**Crystals that contain yttrium: density of states near the Fermi level, net spin moment per atom and degree of spin polarisation near the Fermi level**

The table holds 6 crystals that contain yttrium. It lists their density of states near the Fermi level, net spin moment per atom and degree of spin polarisation near the Fermi level. SIESTA was used to compute these with PBE. The mean atomic mass is not a calculated result. It follows from the formula.

| crystal | structure | DOS within 0.2 eV of the Fermi level (states/eV per atom) | net moment per atom (μB) | mean atomic mass (u) | degree of spin polarisation (%) |
|---|---|---|---|---|---|
| Y2MnCrO6 | P-6m2 | 0.24 | 0.700 | 38.1 | 100 |
| Y2MnFeO6 | P4/mmm | 0.29 | 0.632 | 38.5 | 44 |
| CsYV2O6 | P4/mmm | 0.39 | 0.194 | 42.0 | 91 |
| LaYCo4P4 | C2/m | 0.45 | 0.300 | 58.7 | 1 |
| YHfFe2Co2 | Imm2 | 0.89 | 0.860 | 82.8 | 40 |
| YCoCu | Imma | 0.90 | 0.183 | 70.5 | 27 |

The highest degree of spin polarisation near the Fermi level belongs to Y2MnCrO6, with 100 %. The lowest belongs to LaYCo4P4, with 1 %. The density of states near the Fermi level mostly falls as the degree of spin polarisation near the Fermi level grows. A few crystals may break this pattern. Compare CsYV2O6 with Y2MnFeO6. The degree of spin polarisation near the Fermi level is higher for CsYV2O6, at 91 % against 44 %. The density of states near the Fermi level of CsYV2O6, 0.39 states/eV per atom, is nevertheless higher than that of Y2MnFeO6, 0.29 states/eV per atom. Consider the 3 crystals that contain oxygen. On average their degree of spin polarisation near the Fermi level is 78 %. The other crystals average 23 %.